Results for films that contain silicon: minimum direct gap and electron affinity

Calculations with PBE+rVV10L in VASP 6.6.1 yield the minimum direct gap and electron affinity of the 6 films that contain silicon in the table. The crystal structures had been relaxed beforehand with PBE.

| crystal | crystal structure | film | minimum direct gap (eV) | electron affinity (eV) |
|---|---|---|---|---|
| Si3Ge4C(11-20) | P3m1 | 9.5 Å | 0.298 | 4.5 |
| SnGeSiC(11-20) | P3m1 | 7.5 Å | 0.148 | 4.4 |
| Si2Ge(010) | Imm2 | 17.7 Å, H-capped | 0.811 | 3.8 |
| ZrSiO4(001) | I4_1/a | 13.3 Å | 4.087 | 3.4 |
| SiGe(11-20) | P3m1 | 7.9 Å, H-capped | 1.205 | 3.4 |
| SiC(10-10) | wurtzite | 8.0 Å, H-capped | 3.118 | 2.1 |

Crystals with a larger minimum direct gap tend to have a smaller electron affinity. A counterexample is Si3Ge4C(11-20), whose minimum direct gap of 0.298 eV is larger than the 0.148 eV of SnGeSiC(11-20), while its electron affinity, 4.5 eV, is larger than the 4.4 eV found for SnGeSiC(11-20). The minimum direct gap ranges from 0.148 eV for SnGeSiC(11-20) to 4.087 eV for ZrSiO4(001).